Below are work function and density of states near the Fermi level of 14 films with (010) faces. All values were calculated with PBEsol in GPAW 26.7.0. Structures had been relaxed with PBE before these calculations.

```
crystal          crystal structure                     film  work function (eV)  DOS within 0.2 eV of the Fermi level (states/eV per atom)
Zr3TiN2(010)                  Amm2                   15.4 Å                3.39                                                      0.766
ZrSiGe(010)                   Fdd2                    9.1 Å                3.56                                                      0.591
HfTiSi2(010)                     –   8 Å, Hf at the surface                3.65                                                      0.615
ZrSi(010)                     Pnma                    5.7 Å                3.82                                                      0.421
Y2GaSn2As(010)                Amm2                    6.6 Å                3.86                                                      0.710
ZrPtGe2(010)                Pmn2_1                   12.5 Å                3.86                                                      0.522
TaAl(010)                     Cmmm                   14.8 Å                4.16                                                      0.522
TiAl2(010)                    Cmmm                   12.1 Å                4.31                                                      0.479
WSiGe(010)                    Cmcm                   12.1 Å                4.34                                                      0.513
Si2Ge3Sn2C(010)                 Cm                    9.7 Å                4.44                                                      0.314
VMoGe4(010)                 P2_1/m                    5.2 Å                4.62                                                      0.938
TiSi2(010)                       –  10 Å, Si at the surface                4.67                                                      0.544
MoSiGe(010)                 P2_1/m                    6.8 Å                4.67                                                      0.368
CuAgS2(010)                 P2_1/c                    4.8 Å                5.83                                                      0.722
```

Between the density of states near the Fermi level and the work function of these crystals no clear connection appears. The highest density of states near the Fermi level belongs to VMoGe4(010) (0.938 states/eV per atom), the lowest to Si2Ge3Sn2C(010) (0.314 states/eV per atom). The density of states near the Fermi level barely separates Y2GaSn2As(010) from CuAgS2(010) (0.710 states/eV per atom, 0.722 states/eV per atom). The work function does: 3.86 eV for Y2GaSn2As(010), 5.83 eV for CuAgS2(010). Averaged over the 7 crystals that contain silicon, the density of states near the Fermi level is 0.481 states/eV per atom. The remaining crystals average 0.666 states/eV per atom.